With VASP 6.6.1, the density of states near the Fermi level and Fermi velocity were computed at the rVV10 level for 8 crystals of two elements, which are collected in the following table. The geometries are those obtained from an earlier relaxation with r2SCAN.

```
crystal    structure  DOS within 0.2 eV of the Fermi level (states/eV per atom)  mean Fermi velocity (×10⁵ m/s)
NbW             Cmme                                                       0.68                            5.93
TiSi            Cmmm                                                       0.59                            4.37
Cr2Al         I4/mmm                                                       0.85                            2.76
TiMo3           R-3m                                                       0.82                            5.20
AlMo2         I4/mmm                                                       0.82                            3.32
AlP        NiAs type                                                       0.16                            6.13
WGe2          I4/mmm                                                       0.28                            4.52
TlBi     zinc blende                                                       0.26                            7.49
```

The Fermi velocity and the density of states near the Fermi level largely run in opposite directions: the higher the density of states near the Fermi level, the lower the Fermi velocity in most cases. An exception to this tendency is NbW: its density of states near the Fermi level is higher than that of WGe2 (0.68 states/eV per atom against 0.28 states/eV per atom), yet its Fermi velocity is higher (5.93 ×10⁵ m/s against 4.52 ×10⁵ m/s). Among the listed crystals, the Fermi velocity of TlBi is highest and that of Cr2Al is lowest, with 7.49 ×10⁵ m/s and 2.76 ×10⁵ m/s respectively. When the table is divided into the 3 crystals that contain aluminium and the rest, mean values of the Fermi velocity of 4.07 ×10⁵ m/s and 5.50 ×10⁵ m/s are found.